The table lists the gap between filled and empty levels and maximum atomic spin moment of 8 point defects in crystals that contain silicon. I calculated all values with HSE06@PBE in GPAW. I took the structures from an earlier relaxation with PBEsol.

| crystal | crystal structure | defect | gap between filled and empty levels (eV) | max. spin moment of an atom (μB) |
|---|---|---|---|---|
| SrSiN2 | P2_1/c | N vacancy (3-fold site), cell of 31 atoms | 0.903 | 0.056 |
| SiGeS4 | I-4 | Cl-doped, cell of 30 atoms | 1.063 | 0.167 |
| MgZnSi2O6 | R3 | F interstitial, cell of 41 atoms | 3.574 | 0.370 |
| HfSiSn2O8 | Cmmm | N-doped, cell of 24 atoms | 3.008 | 0.292 |
| ZrSi3O8 | C2 | N-doped, cell of 24 atoms | 2.673 | 0.282 |
| Si3N4 | P31c | N interstitial, cell of 29 atoms | 2.099 | 0.188 |
| In2Si2O7 | C2/m | 14.3% N | 2.219 | 0.264 |
| MgSiN2 | I-42d | Si vacancy, cell of 31 atoms | 1.506 | 0.278 |

The maximum atomic spin moment and the gap between filled and empty levels tend to move together in this set: crystals with a larger maximum atomic spin moment usually have a larger gap between filled and empty levels. Against this trend, the Si vacancy in MgSiN2 has a gap between filled and empty levels of 1.506 eV, which is smaller than the 2.099 eV of the N interstitial in Si3N4, although its maximum atomic spin moment of 0.278 μB is larger than the 0.188 μB of the N interstitial in Si3N4.

A pair with almost equal maximum atomic spin moment is N-doped ZrSi3O8 and the Si vacancy in MgSiN2, at 0.282 μB and 0.278 μB. Their gap between filled and empty levels differs clearly, at 2.673 eV and 1.506 eV. The largest gap between filled and empty levels in the table belongs to the F interstitial in MgZnSi2O6 (3.574 eV), the smallest to the N vacancy in SrSiN2 (0.903 eV).